# Calculated transverse speed of sound, formation energy and maximum zone-centre phonon frequency without LO shift for crystals of space group Cm

The table below lists the transverse speed of sound, formation energy and maximum zone-centre phonon frequency without LO shift of 12 crystals of space group Cm, calculated with MACE-MPA-0 in MACE.

| crystal | transverse speed of sound (km/s) | formation energy (eV/atom) | max. phonon at Γ, no LO shift (cm⁻¹) |
|---|---|---|---|
| SiGe2C3 | 3.7 | 0.4662 | 795 |
| In3SbAsP | 2.0 | -0.1851 | 299 |
| AlGa3SbAs3 | 2.4 | -0.3166 | 318 |
| Zn4Cd2Te3S3 | 1.9 | -0.5602 | 268 |
| MgSnS3 | 2.4 | -0.6740 | 355 |
| Zr3Ti3CrN7 | 4.3 | -1.5145 | 537 |
| TiSiN2O | 4.3 | -1.7691 | 915 |
| MgZnCdO3 | 2.5 | -1.7984 | 498 |
| Mg2Zn5CdO8 | 2.6 | -1.8064 | 536 |
| AlInO3 | 2.7 | -2.3015 | 690 |
| ZrHfNb2O8 | 2.4 | -3.0600 | 566 |
| Sc2HfGeO7 | 2.9 | -3.1589 | 888 |

The maximum zone-centre phonon frequency without LO shift hardly distinguishes Zr3Ti3CrN7 from Mg2Zn5CdO8, with 537 cm⁻¹ against 536 cm⁻¹. The transverse speed of sound, by contrast, is 4.3 km/s for Zr3Ti3CrN7 and 2.6 km/s for Mg2Zn5CdO8. The maximum zone-centre phonon frequency without LO shift and the transverse speed of sound broadly move together. A crystal with a higher maximum zone-centre phonon frequency without LO shift will usually have a higher transverse speed of sound, though not always. Sc2HfGeO7 and Zr3Ti3CrN7 go against this tendency. The maximum zone-centre phonon frequency without LO shift is higher for Sc2HfGeO7 (888 cm⁻¹) than for Zr3Ti3CrN7 (537 cm⁻¹), whereas the transverse speed of sound of Sc2HfGeO7, 2.9 km/s, is lower than that of Zr3Ti3CrN7, 4.3 km/s.